Calculated volume per atom and density for crystals of space group R3m

The table lists the volume per atom and density of 12 crystals of space group R3m, calculated with PBE in VASP.

| crystal | volume per atom (Å³) | density (g/cm³) |
|---|---|---|
| CaFe4CuO8 | 11.0 | 4.9 |
| Ti2Si3C5 | 11.6 | 3.4 |
| RuWN | 11.8 | 14.0 |
| CaFe4HgO8 | 12.0 | 5.9 |
| Si5C3 | 12.4 | 3.0 |
| Co2NiMoSi8 | 13.7 | 5.0 |
| SnC | 16.4 | 6.6 |
| Si3Ge2Sn3 | 27.1 | 4.5 |
| Ga5Sb3As2 | 27.5 | 5.2 |
| Cd3Hg2Se2S3 | 27.9 | 5.9 |
| Al2In3SbAs4 | 28.4 | 4.8 |
| Hg2SbCl | 36.1 | 6.4 |

- At 36.1 Å³, the volume per atom of Hg2SbCl is the largest in the set, and at 11.0 Å³, that of CaFe4CuO8 is the smallest.
- Across the table, the density says little about the volume per atom.
- Density is the mean atomic mass divided by the volume per atom. With mass in u and volume in Å³, multiplying by 1.6605 gives g/cm³.
- The 3 crystals that contain antimony have a mean volume per atom of 30.7 Å³, the others one of 16.0 Å³.

With PBE, volumes come out slightly large and densities slightly low compared with measurement.